We calculate the band gaps of 15 crystals of three elements with PBEsol+U, using VASP, and collect the results in the table below. A separate PBEsol relaxation fixed the crystal structures before this step. The mean atomic mass is not a result of the calculations. It follows directly from the formula.

| crystal | mean atomic mass (u) | band gap (eV) |
|---|---|---|
| HfVSe4 (P2_1/c) | 90.9 | 0.000 |
| Cu4I3Br (P-43m) | 89.3 | 1.713 |
| ZnIn2Se4 (I-42m) | 87.3 | 0.849 |
| Cu4IBr3 (P-43m) | 77.6 | 1.474 |
| MoPb2O5 (C2/m) | 73.8 | 2.781 |
| YMgGa (P-62m) | 61.0 | 0.000 |
| HfVO4 (P2_1/c) | 48.9 | 0.707 |
| HfTiO4 (P-4m2) | 48.4 | 2.741 |
| CrAgO2 (C2/m) | 48.0 | 1.695 |
| WMoO6 (I4/mmm) | 47.0 | 0.352 |
| WMo2O9 (Cmmm) | 43.3 | 0.326 |
| TiRuO4 (Cmmm) | 35.5 | 0.000 |
| Ti3NO3 (R-3m) | 29.4 | 0.000 |
| Mg4CdO5 (I4/mmm) | 29.0 | 1.379 |
| Mg3FeF8 (Cmmm) | 23.4 | 3.601 |

Cu4I3Br (1.713 eV) and CrAgO2 (1.695 eV) hardly differ in band gap. Their mean atomic mass values, 89.3 u and 48.0 u, differ clearly. This set of crystals shows no clear link between band gap and mean atomic mass.